Table: electron affinity, ionisation energy and minimum direct gap for films with (10-10) faces that contain nitrogen

For 8 films with (10-10) faces that contain nitrogen I calculated the electron affinity, ionisation energy and minimum direct gap with PBE0@PBE, using GPAW 26.7.0, and the following table sets out the results. The crystal structures had been relaxed beforehand with a different method, PBEsol.

```
crystal         crystal structure                     film  electron affinity (eV)  ionisation energy (eV)  minimum direct gap (eV)
BN(10-10)                       –    9 Å, B at the surface                    1.64                    7.60                      7.0
AlN(10-10)               wurtzite                   13.5 Å                    2.25                    7.00                      4.8
AlGa2N3(10-10)                  –   8 Å, Al at the surface                    2.97                    6.71                      3.8
Ga2BN3(10-10)                   –    8 Å, B at the surface                    3.12                    7.14                      4.0
GaN(10-10)               wurtzite                   11.0 Å                    3.36                    6.88                      3.5
Ga2InN3(10-10)                  –   8 Å, In at the surface                    3.99                    5.92                      1.9
InN(10-10)                      –  12 Å, In at the surface                    4.92                    6.16                      1.2
GaIn3N4(10-10)                  –  12 Å, Ga at the surface                    4.99                    6.46                      1.5
```

Where the minimum direct gap is larger, the electron affinity is mostly smaller. Not every pair fits. For Ga2BN3(10-10) and AlGa2N3(10-10) the minimum direct gap is 4.0 eV and 3.8 eV, the electron affinity 3.12 eV and 2.97 eV, so Ga2BN3(10-10) has the larger electron affinity in spite of its larger minimum direct gap. Among the 3 crystals that contain indium, the minimum direct gap averages 1.5 eV. Among the others it averages 4.6 eV. Of the crystals in the table, BN(10-10) has the largest minimum direct gap (7.0 eV) and InN(10-10) the smallest (1.2 eV).